Screening results: density of states near the Fermi level and change in volume per atom for point defects in crystals that contain boron

This table brings together the density of states near the Fermi level and change in volume per atom of 13 point defects in crystals that contain boron. The numbers come from calculations with r2SCAN+rVV10 in the unnamed plane-wave code.

| crystal | crystal structure | defect | DOS within 0.4 eV of the Fermi level (states/eV per atom) | change in volume (%) |
|---|---|---|---|---|
| Ni2B | I4/mcm | C-doped, cell of 24 atoms | 0.61 | -0.073 |
| Mo5SiB2 | I4/mcm | 5% Cr | 0.60 | -1.085 |
| Fe5SiB2 | I4/mcm | C-doped, cell of 32 atoms | 0.53 | -0.145 |
| ThNi2B2C | I4/mmm | Fe-doped, cell of 30 atoms | 0.48 | -0.073 |
| VB2 | P6/mmm | Ti-doped, cell of 24 atoms | 0.36 | 1.158 |
| ThCr2B6 | Immm | 16.7% F | 0.34 | 10.588 |
| NiB | Cmcm | 12.5% Cu | 0.31 | 1.394 |
| WB2 | P6_3/mmc | Mn-doped, cell of 48 atoms | 0.26 | -0.913 |
| Ru2B3 | P6_3/mmc | Ag-doped, cell of 40 atoms | 0.22 | 1.231 |
| MgB2 | P6/mmm | Sn-doped, cell of 72 atoms | 0.21 | 0.620 |
| YB4 | P4/mbm | Ca-doped, cell of 40 atoms | 0.12 | 0.268 |
| AlBP2 | C2/m | C-doped, cell of 48 atoms | 0.07 | -2.541 |
| Al4B4AsN7 | Pm | 14.3% C | 0.03 | 1.051 |

We see no clear connection between the density of states near the Fermi level and the change in volume per atom across these crystals. The largest change in volume per atom belongs to ThCr2B6 with 16.7% F and the smallest change in volume per atom to C-doped AlBP2, with 10.588 % and -2.541 % respectively.